### Crystals that contain carbon: mean nearest-neighbour distance and formation energy

For 9 crystals that contain carbon, the table reports the mean nearest-neighbour distance and formation energy, computed at the MACE-MPA-0 level in MACE. Mean atomic masses are included for reference. They follow from the formula of each crystal.

| crystal | mean nearest-neighbour distance (Å) | mean atomic mass (u) | formation energy (eV/atom) |
|---|---|---|---|
| Sn7C (Amm2) | 2.5376 | 105.4 | 0.36 |
| GdY2SbC (P4/mmm) | 2.6520 | 93.8 | -0.67 |
| Ca3Zr3In2C2 (P-4m2) | 2.5343 | 64.8 | -0.27 |
| Ti2InC (P6_3/mmc) | 2.3596 | 55.6 | -0.71 |
| MoC (P6_3mc) | 2.0162 | 54.0 | 0.33 |
| Nb2VCN2 (P-3m1) | 2.1585 | 46.1 | -0.83 |
| Si3GeSnC3 (R3m) | 1.9753 | 39.0 | 0.24 |
| Ti5NbC3N3 (P3m1) | 2.1438 | 34.2 | -1.27 |
| Cr4CN3 (Cmmm) | 1.9670 | 32.8 | -0.30 |

Crystals with a larger mean nearest-neighbour distance tend to have a higher mean atomic mass as well, although the relation is not strict. The tendency does not hold for GdY2SbC and Sn7C. Although the mean nearest-neighbour distance of GdY2SbC is larger (2.6520 Å compared with 2.5376 Å), its mean atomic mass, 93.8 u, is lower than that of Sn7C, 105.4 u. Within the table, the mean nearest-neighbour distance is largest for GdY2SbC, at 2.6520 Å, and smallest for Cr4CN3, at 1.9670 Å.